## Surface energy and mean nearest-neighbour distance for a set of films with (110) faces

The table lists surface energy and mean nearest-neighbour distance for 11 films with (110) faces. All values were calculated with PET-OMat-S in UPET 0.3.1.

\begin{tabular}{lrrrr}
\hline
crystal & crystal structure & film & surface energy (J/m²) & mean nearest-neighbour distance (Å) \\
\hline
CsTlICl(110) & P4mm & 10.6 Å & 0.064 & 3.21 \\
MgHg2(110) & I4/mmm & 5.5 Å & 0.297 & 2.97 \\
LiMgSb(110) & half-Heusler & 20.1 Å & 0.338 & 2.73 \\
PbS(110) & rock salt & 6.4 Å & 0.585 & 2.93 \\
LiAl(110) & Fd-3m & 4.5 Å & 0.659 & 2.68 \\
Y2Si2O7(110) & C2/m & 5.4 Å & 1.010 & 1.75 \\
NiSi2(110) & fluorite & 5.8 Å & 1.236 & 2.33 \\
NiCu(110) & P4/mmm & 12.2 Å & 2.036 & 2.49 \\
TaC(110) & zinc blende & 8.5 Å & 2.042 & 2.04 \\
MnCo3(110) & P4/mmm & 7.9 Å & 2.244 & 2.40 \\
FeCoB(110) & Fmmm & 5.3 Å & 2.670 & 2.04 \\
\hline
\end{tabular}

CsTlICl(110) and Y2Si2O7(110) mark the two ends of the mean nearest-neighbour distance range. The value is 3.21 Å for CsTlICl(110) and 1.75 Å for Y2Si2O7(110). Where the mean nearest-neighbour distance is larger, the surface energy is mostly lower. An exception: MnCo3(110) has a larger mean nearest-neighbour distance than Y2Si2O7(110) (2.40 Å against 1.75 Å), yet its surface energy of 2.244 J/m² is higher than the 1.010 J/m² of Y2Si2O7(110).